## Table of crystals that contain molybdenum with mean nearest-neighbour distance and density of states near the Fermi level

We calculate mean nearest-neighbour distance and density of states near the Fermi level for 16 crystals that contain molybdenum with r2SCAN+D3(BJ)+SOC, running the unnamed code, and list the results below. Unlike the other columns, the mean atomic mass is read off the formula rather than computed.

```
crystal,mean atomic mass (u),mean nearest-neighbour distance (Å),DOS within 0.2 eV of the Fermi level (states/eV per atom)
NbMo (Cmmm),94.4,2.7542,0.581
Nb2Mo3 (I4/mmm),94.7,2.7369,0.518
Ta2Mo3 (I4/mmm),129.9,2.7336,0.516
TaMo (Cmmm),138.4,2.7323,0.673
W2Mo3 (I4/mmm),131.1,2.7230,0.477
Al2WMo5 (P-4m2),89.7,2.5344,0.429
Al2RuMo5 (P-4m2),79.3,2.5105,0.547
HfMoN2 (P-6m2),75.6,2.1842,0.553
Mo3B2 (P4/mbm),61.9,2.1839,0.458
HfTi2MoN4 (Pmm2),53.3,2.1368,0.470
Nb2MoCN2 (I4/mmm),53.6,2.1348,0.507
TiMoN2 (P-6m2),43.0,2.1307,0.550
Mo2C (Pnnm),68.0,2.0949,0.542
Ti2RuMoN2 (Imm2),53.5,2.0680,0.349
Ti2NbMoN2 (Imm2),52.1,2.0517,0.612
Ti2VMoN2 (Imm2),45.1,1.9993,0.634
```

Among these crystals, NbMo shows the largest mean nearest-neighbour distance (2.7542 Å), while Ti2VMoN2 shows the smallest (1.9993 Å). The mean atomic mass and the mean nearest-neighbour distance tend to rise together here: a higher mean atomic mass usually comes with a larger mean nearest-neighbour distance.

TaMo and NbMo do not fit the tendency. With the higher mean atomic mass (138.4 u against 94.4 u), TaMo still has the smaller mean nearest-neighbour distance (2.7323 Å against 2.7542 Å). Likewise, the comparison of Mo2C with HfTi2MoN4 runs against the tendency. Mo2C has the higher mean atomic mass, 68.0 u compared with 53.3 u, but its mean nearest-neighbour distance of 2.0949 Å is smaller than the 2.1368 Å we compute for HfTi2MoN4.